## Table of Fermi velocity and maximum zone-centre phonon frequency without LO shift for crystals of four elements

For 8 crystals of four elements, the Fermi velocity and maximum zone-centre phonon frequency without LO shift were computed with PBEsol, using the unnamed plane-wave code. The results are given in the table.

```
crystal           mean Fermi velocity (×10⁵ m/s)  max. phonon at Γ, no LO shift (cm⁻¹)
GaInSbN (R3m)                               5.28                                 538.9
MnAlNiRh (Pmmm)                             4.61                                 354.3
ZrAlCuAg (P4mm)                             4.41                                 289.2
TiNbRhMo (F-43m)                            3.38                                 242.0
TiAlCuRh (F-43m)                            2.83                                 299.5
TiAgIrRu (P3m1)                             2.54                                 243.6
TiNiRuW (F-43m)                             2.22                                 219.7
CrFeCoGe (F-43m)                            1.41                                 259.3
```

The maximum zone-centre phonon frequency without LO shift ranges from 219.7 cm⁻¹ for TiNiRuW to 538.9 cm⁻¹ for GaInSbN. The maximum zone-centre phonon frequency without LO shift and the Fermi velocity tend to go together in this table: a higher maximum zone-centre phonon frequency without LO shift usually comes with a higher Fermi velocity. The trend does not hold for CrFeCoGe and TiNbRhMo. The maximum zone-centre phonon frequency without LO shift is 259.3 cm⁻¹ for CrFeCoGe and 242.0 cm⁻¹ for TiNbRhMo, while the Fermi velocity is 1.41 ×10⁵ m/s and 3.38 ×10⁵ m/s respectively, so the Fermi velocity of CrFeCoGe is lower. If we separate out the 4 crystals that contain titanium, their mean maximum zone-centre phonon frequency without LO shift comes to 251.2 cm⁻¹, against 360.4 cm⁻¹ for the rest.